### Computed mean nearest-neighbour distance, work function and surface energy of selected films with (001) faces

Calculations with WC in SIESTA supplied the mean nearest-neighbour distance, work function and surface energy shown below for 8 films with (001) faces.

| crystal | crystal structure | film | mean nearest-neighbour distance (Å) | work function (eV) | surface energy (J/m²) |
|---|---|---|---|---|---|
| VO2(001) | P4_2/mnm | 6.8 Å | 1.83 | 4.37 | 1.468 |
| MoO2(001) | P4_2/mnm | 6.7 Å | 1.92 | 3.84 | 1.728 |
| Co2SiGe(001) | P2_1 | 9.0 Å | 2.28 | 4.42 | 2.240 |
| NiGe(001) | Pnma | 8.5 Å | 2.35 | 4.40 | 1.764 |
| NiCu(001) | P4/nmm | 21.1 Å | 2.45 | 4.59 | 2.191 |
| NiCu2(001) | Immm | 11.2 Å | 2.45 | 4.48 | 2.398 |
| VNi2(001) | Immm | 3.8 Å | 2.49 | 4.54 | 3.481 |
| SrSi2(001) | P4_332 | 6.5 Å | 2.63 | 3.18 | 0.972 |

At one end of the range stands VNi2(001), with a surface energy of 3.481 J/m². At the other stands SrSi2(001), with 0.972 J/m². A higher surface energy generally goes with a larger work function in this table, with some exceptions. Compared with NiCu(001), NiCu2(001) has the higher surface energy (2.398 J/m² against 2.191 J/m²) and yet the smaller work function (4.48 eV against 4.59 eV).